**Crystals that contain sulfur and their effective electron mass and band gap**

This table gives effective electron mass and band gap for 12 crystals that contain sulfur. The values are not measured. They were calculated with r2SCAN, using GPAW 26.7.0. The mean atomic mass in the table is not a result of the calculations. It follows directly from the chemical formula.

| crystal | structure | electron mass (mₑ) | band gap (eV) | mean atomic mass (u) |
|---|---|---|---|---|
| Mg3Se2S | Cmc2_1 | 0.235 | 3.6 | 44 |
| NaGaS2 | I-42d | 0.309 | 3.2 | 39 |
| TiSnS4 | P222_1 | 0.887 | 1.8 | 49 |
| GaInSeS | Pmn2_1 | 0.426 | 1.8 | 74 |
| K2LiVS4 | Fddd | 1.713 | 1.8 | 33 |
| NbCu3S2O2 | Cmm2 | 0.461 | 1.5 | 47 |
| Ba4ZrHf3S12 | P-1 | 0.315 | 1.5 | 78 |
| MgCdC2S6 | R-3 | 0.547 | 1.1 | 35 |
| RbCuS2 | Cmcm | 0.742 | 1.1 | 53 |
| Mg3Zn3TeS5 | P3m1 | 0.226 | 1.0 | 46 |
| Sn4Se3S5 | R3m | 0.374 | 1.0 | 73 |
| Ag3AsS4 | I-42m | 0.152 | 0.8 | 66 |

There is no clear trend linking the band gap to the effective electron mass in this set of crystals.

Some of these crystals exist only on paper. Calculations like these do not show which of them can be made.